# Computed mean nearest-neighbour distance, formation energy and density for crystals that contain tellurium

We used GPAW 26.7.0 with WC to calculate the mean nearest-neighbour distance, formation energy and density of 10 crystals that contain tellurium. The table shows the values. The mean atomic mass needs no calculation. It follows from the formula.

<table>
<tr><th>crystal</th><th>structure</th><th>mean atomic mass (u)</th><th>mean nearest-neighbour distance (Å)</th><th>formation energy (eV/atom)</th><th>density (g/cm³)</th></tr>
<tr><td>HgPbTe2</td><td>P6_3mc</td><td>165.75</td><td>2.89</td><td>-0.1044</td><td>6.934</td></tr>
<tr><td>HgZnTe2</td><td>P6_3mc</td><td>130.29</td><td>2.67</td><td>-0.2555</td><td>6.960</td></tr>
<tr><td>BeCd2HgTe4</td><td>Pmm2</td><td>118.10</td><td>2.62</td><td>-0.2882</td><td>6.389</td></tr>
<tr><td>NaGa2TlTe4</td><td>I422</td><td>109.65</td><td>2.84</td><td>-0.4609</td><td>6.403</td></tr>
<tr><td>Cd2TeS</td><td>Pmn2_1</td><td>96.12</td><td>2.59</td><td>-0.4822</td><td>5.523</td></tr>
<tr><td>MgHgTeSe</td><td>P3m1</td><td>107.87</td><td>2.68</td><td>-0.6165</td><td>5.871</td></tr>
<tr><td>BaHgTe2</td><td>R-3m</td><td>148.28</td><td>3.18</td><td>-0.7672</td><td>7.138</td></tr>
<tr><td>Al3GaTe2S4</td><td>Cm</td><td>53.41</td><td>2.34</td><td>-0.7936</td><td>3.547</td></tr>
<tr><td>BaSrTe2O6</td><td>Pm</td><td>57.61</td><td>2.03</td><td>-1.9909</td><td>5.568</td></tr>
<tr><td>BaTeO3</td><td>P2_1/m</td><td>62.59</td><td>2.05</td><td>-1.9965</td><td>5.697</td></tr>
</table>

Where the density is higher, the mean atomic mass is usually higher too. For HgZnTe2 and HgPbTe2 the order is not as expected. HgZnTe2 has a higher density (6.960 g/cm³ against 6.934 g/cm³) and a lower mean atomic mass (130.29 u against 165.75 u). At 7.138 g/cm³, the density of BaHgTe2 is the highest in the set. The density of Al3GaTe2S4 is the lowest, at 3.547 g/cm³. Averaged over the 5 crystals that contain mercury, the density is 6.658 g/cm³. The other crystals average 5.348 g/cm³.